Calculated distance to the site's neighbours, change in volume per atom and maximum gap near the Fermi level for point defects in crystals that contain oxygen

Here are 14 point defects in crystals that contain oxygen. For each one we give the distance to the site's neighbours, change in volume per atom and maximum gap near the Fermi level, calculated with r2SCAN in the unnamed plane-wave code.

<table>
<tr><th>crystal</th><th>crystal structure</th><th>defect</th><th>mean distance to neighbours (Å)</th><th>change in volume (%)</th><th>max. gap near the Fermi level (eV)</th></tr>
<tr><td>SrTiO3</td><td>I4/mcm</td><td>Zr-doped, cell of 40 atoms</td><td>2.59</td><td>−1.45</td><td>2.95</td></tr>
<tr><td>MgBi2O6</td><td>P4_2/mnm</td><td>Ti-doped, cell of 36 atoms</td><td>1.98</td><td>−1.80</td><td>0.46</td></tr>
<tr><td>AlGa3O6</td><td>R3</td><td>16.7% Ge</td><td>2.10</td><td>2.61</td><td>2.65</td></tr>
<tr><td>Ba2SnO4</td><td>I4/mmm</td><td>S-doped, cell of 35 atoms</td><td>2.41</td><td>4.15</td><td>3.02</td></tr>
<tr><td>Nb2Cu3O8</td><td>P-1</td><td>Mo-doped, cell of 26 atoms</td><td>1.96</td><td>−0.75</td><td>0.44</td></tr>
<tr><td>In2Si2O7</td><td>C2/m</td><td>Hf-doped, cell of 33 atoms</td><td>2.09</td><td>1.34</td><td>3.52</td></tr>
<tr><td>MgZnO2</td><td>P3m1</td><td>2.78% N</td><td>2.00</td><td>0.18</td><td>1.20</td></tr>
<tr><td>Ti4Bi2O11</td><td>C2/m</td><td>Ge-doped, cell of 51 atoms</td><td>2.25</td><td>0.18</td><td>1.43</td></tr>
<tr><td>MgZn4O5</td><td>R3m</td><td>25% Ga</td><td>1.96</td><td>2.67</td><td>0.48</td></tr>
<tr><td>CaV2O5</td><td>Pmmn</td><td>12.5% Nb</td><td>1.78</td><td>1.72</td><td>1.54</td></tr>
<tr><td>La2MgHfO6</td><td>P2_1/c</td><td>4.17% N</td><td>2.33</td><td>0.52</td><td>3.04</td></tr>
<tr><td>Ba2TiSnO6</td><td>Fm-3m</td><td>Fe-doped, cell of 40 atoms</td><td>1.98</td><td>−0.32</td><td>1.45</td></tr>
<tr><td>Li3BiO4</td><td>P2/c</td><td>6.25% F</td><td>2.22</td><td>1.80</td><td>1.87</td></tr>
<tr><td>Ga2O3</td><td>R-3c</td><td>16.7% N</td><td>2.05</td><td>2.24</td><td>1.25</td></tr>
</table>

The maximum gap near the Fermi level spans a range from 0.44 eV for Mo-doped Nb2Cu3O8 to 3.52 eV for Hf-doped In2Si2O7. In most cases a larger distance to the site's neighbours goes with a larger maximum gap near the Fermi level. MgZnO2 with 2.78% N and CaV2O5 with 12.5% Nb break the pattern. MgZnO2 with 2.78% N has the larger distance to the site's neighbours, at 2.00 Å against 1.78 Å. Its maximum gap near the Fermi level, 1.20 eV, is smaller than the 1.54 eV of CaV2O5 with 12.5% Nb.